**Calculated density of states near the Fermi level and net spin moment per atom of crystals of four elements**

Listed here are 8 crystals of four elements with their density of states near the Fermi level and net spin moment per atom. The values come from calculations with r2SCAN, run in the unnamed code. Relaxed structures served as input, obtained beforehand with PBEsol. Only the formula is needed for the mean atomic mass, which is therefore not a result of the calculations.

```
crystal     structure  DOS within 0.2 eV of the Fermi level (states/eV per atom)  mean atomic mass (u)  net moment per atom (μB)
Nd2AlFeO6       Fm-3m                                                       1.72                  46.7                     0.783
SmCoAsF        P4/nmm                                                       1.17                  75.8                     1.614
Fe3CoNiPd        Amm2                                                       0.80                  65.3                     1.875
Mn3FeNiPd3       Imm2                                                       0.48                  74.8                     2.137
Sr2HfRuO6        I4/m                                                       0.27                  55.1                     0.200
MgMnMo2N4       P-3m1                                                       0.25                  40.9                     0.387
Ba2VMnO6       P4/mmm                                                       0.18                  47.7                     0.397
In2CuSnO6       P-6m2                                                       0.11                  50.8                     0.124
```

A larger net spin moment per atom goes, on the whole, with a higher density of states near the Fermi level. Mn3FeNiPd3 runs against this tendency: its net spin moment per atom of 2.137 μB is larger than that of Nd2AlFeO6 (0.783 μB), yet its density of states near the Fermi level, 0.48 states/eV per atom, is lower than the 1.72 states/eV per atom of Nd2AlFeO6. Of the crystals listed, Nd2AlFeO6 has the highest density of states near the Fermi level, 1.72 states/eV per atom, and In2CuSnO6 the lowest, 0.11 states/eV per atom.